**Computed density and mean nearest-neighbour distance of crystals that contain calcium**

Collected below are the density and mean nearest-neighbour distance of 13 crystals that contain calcium, obtained from SevenNet-0 calculations carried out with SevenNet 0.13.0. As for the mean atomic mass, it follows from the formula alone and is not a product of the calculations.

```
crystal,density (g/cm³),mean nearest-neighbour distance (Å),mean atomic mass (u)
Cs2CaV4O12 (P4/mmm),3.299,1.92,36.9
Ca3ZnF8 (Pm-3m),3.546,2.30,28.1
CaCdC2O6 (R-3),3.651,1.51,27.3
BaCaFeH6 (F-43m),3.703,1.85,26.6
SrCaTi2O6 (P4mm),4.345,2.04,31.9
CaYCuAgO5 (P4mm),5.107,2.13,42.3
SrCaTiSnO6 (I-4),5.143,2.10,39.0
CaRuO3 (Pnma),5.346,2.08,37.8
CaMg2Bi2 (P-3m1),5.433,3.04,101.3
SrCaRu2O6 (P4/mmm),5.708,2.14,42.6
Ca2HfSnO6 (Fm-3m),5.775,2.21,47.3
CaTiSnPbO6 (I-4),6.652,2.11,51.0
CaSn2PbO6 (P4/mmm),7.033,2.21,58.1
```

The largest mean nearest-neighbour distance in the table, 3.04 Å, belongs to CaMg2Bi2, whereas CaCdC2O6 has the smallest, 1.51 Å. Broadly speaking, mean atomic mass and mean nearest-neighbour distance move together: the crystals whose mean atomic mass is higher mostly show a larger mean nearest-neighbour distance. Counter to this trend, the mean atomic mass of CaTiSnPbO6 (51.0 u) is higher than that of Ca3ZnF8 (28.1 u), and yet the mean nearest-neighbour distance of CaTiSnPbO6 (2.11 Å) is smaller than that of Ca3ZnF8 (2.30 Å). Calculations of this kind do not show whether all of these crystals can be made. Some of them exist only on paper.